# Calculated volumes per atom of crystals of space group P4/mmm that contain selenium

We computed the volumes per atom of 14 crystals of space group P4/mmm that contain selenium at the SevenNet-l3i5 level in SevenNet, and the table gathers the values. Unlike the calculated values, the mean atomic mass comes from the formula rather than from the calculations. Whether all of these crystals can actually be made is not something these calculations can answer, and some of them are purely hypothetical.

| crystal | volume per atom (Å³) | mean atomic mass (u) |
|---|---|---|
| Nd2Ti2SeO5 | 14.5 | 54 |
| Mg3ZnSe2S2 | 19.1 | 45 |
| Zn4Te2SeS | 21.4 | 78 |
| AgSbSe2 | 24.0 | 97 |
| Na4SeS | 25.2 | 34 |
| Cd4Te2SeS | 25.7 | 102 |
| BaSrTi2Se6 | 25.9 | 79 |
| Sn3PbSeS3 | 26.2 | 92 |
| LiInSe | 26.3 | 67 |
| Hg4Te2SeS | 26.4 | 146 |
| Sn4TeSe2S | 28.3 | 99 |
| Pb4Se3S | 29.3 | 137 |
| Sn2Pb2TeSe2S | 29.6 | 121 |
| SnPbTeSe | 31.8 | 133 |

Crystals with a larger volume per atom mostly show a higher mean atomic mass too, although not every pair need follow this. LiInSe and AgSbSe2 run against this pattern. LiInSe has the larger volume per atom (26.3 Å³ vs. 24.0 Å³), and still its mean atomic mass, 67 u, is lower than the 97 u found for AgSbSe2. The tendency also fails for Sn2Pb2TeSe2S compared with Hg4Te2SeS. The volume per atom of Sn2Pb2TeSe2S is larger (29.6 Å³ against 26.4 Å³), and yet its mean atomic mass is lower than that of Hg4Te2SeS (121 u against 146 u). Splitting the table, we find a mean volume per atom of 29.2 Å³ for the 4 crystals that contain lead and of 23.7 Å³ for all others.